For 10 point defects in crystals that contain hafnium, the defect formation energy, maximum shift of a host atom and outward shift of the neighbours were calculated with PET-OMat-S+D3(BJ) using UPET 0.3.1, and the results are collected below.

\begin{tabular}{lrrrrr}
\hline
crystal & crystal structure & defect & defect formation energy (eV) & max. shift of a host atom (Å) & mean outward shift of neighbours (Å) \\
\hline
Zr2Hf3SeS9 & Cm & Hf vacancy (next to 5 S and 1 Se), cell of 29 atoms & 6.76 & 1.00 & 0.0 \\
Hf5Se3S7 & P3m1 & Hf vacancy (site 2 of 5), cell of 44 atoms & 7.25 & 0.96 & -0.2 \\
Hf2Sn2Se5S3 & Pm & Se vacancy (site 4 of 5), cell of 23 atoms & 1.98 & 0.57 & 0.1 \\
Hf3N4 & Fd-3m & Hf vacancy (6-fold site), cell of 27 atoms & 7.25 & 0.20 & 0.2 \\
ZrHf2TiO8 & C2/m & Ti-on-Hf antisite, cell of 36 atoms & 1.69 & 0.17 & -0.1 \\
SrHfCu10 & P6/mmm & Cu vacancy (site 1 of 3), cell of 35 atoms & 1.37 & 0.13 & -0.1 \\
ZrHfSe3S & P3m1 & Zr-on-Se antisite (site 2 of 3), cell of 24 atoms & 2.75 & 0.12 & 0.0 \\
HfSnSe3S & P3m1 & S-on-Hf antisite, cell of 24 atoms & 5.30 & 0.11 & -0.1 \\
HfO2 & P2\_1/c & O vacancy (4-fold site), cell of 23 atoms & 1.11 & 0.06 & 0.0 \\
Hf3Se5S & P3m1 & Se-on-S antisite, cell of 36 atoms & 0.54 & 0.04 & 0.0 \\
\hline
\end{tabular}

A larger maximum shift of a host atom mostly goes with a higher defect formation energy, though not in every case. Exceptions exist. One is the Ti-on-Hf antisite in ZrHf2TiO8, whose maximum shift of a host atom of 0.17 Å is larger than the 0.11 Å of the S-on-Hf antisite in HfSnSe3S, while its defect formation energy of 1.69 eV is lower than the 5.30 eV of the S-on-Hf antisite in HfSnSe3S.

Only neutral defects are considered, and the pure elements serve as the reservoir for exchanged atoms.